**Calculated distance to the site's neighbours and change in volume per atom across point defects in crystals that contain copper**

In what follows, 11 point defects in crystals that contain copper are compared by their distance to the site's neighbours and change in volume per atom, all calculated with PBEsol in Quantum ESPRESSO.

```
crystal,crystal structure,defect,mean distance to neighbours (Å),change in volume (%)
LiBeCuIr,F-43m,25% Ni,2.366,-1.5
YCuAsP,P4/nmm,"Zr-doped, cell of 32 atoms",2.932,-1.3
CuAg5Sn2,Pm,20% Au,2.921,0.4
NiCu,CsCl type,6.25% Ge,2.384,0.4
ZnCuAgSiTe4,I-4,"Ge-doped, cell of 32 atoms",2.643,0.6
Cu2S,I4_1/amd,"As-doped, cell of 24 atoms",2.341,1.9
NiCu9Pt2,P4/mmm,5.56% Au,2.580,2.0
InCuO2,R-3m,"F-doped, cell of 28 atoms",1.881,2.2
Cu2Sb,P4/nmm,"Au-doped, cell of 24 atoms",2.762,2.3
CuAu,P4/mmm,12.5% Ag,2.771,2.3
Cr4AlCuSe8,F-43m,12.5% I,2.691,3.8
```

The change in volume per atom ranges from -1.5 % for LiBeCuIr with 25% Ni to 3.8 % for Cr4AlCuSe8 with 12.5% I. Within this set, knowing the distance to the site's neighbours gives no clear indication of the change in volume per atom. Similar in distance to the site's neighbours (2.366 Å and 2.341 Å), the crystals LiBeCuIr with 25% Ni and As-doped Cu2S nonetheless differ markedly in change in volume per atom, at -1.5 % and 1.9 %.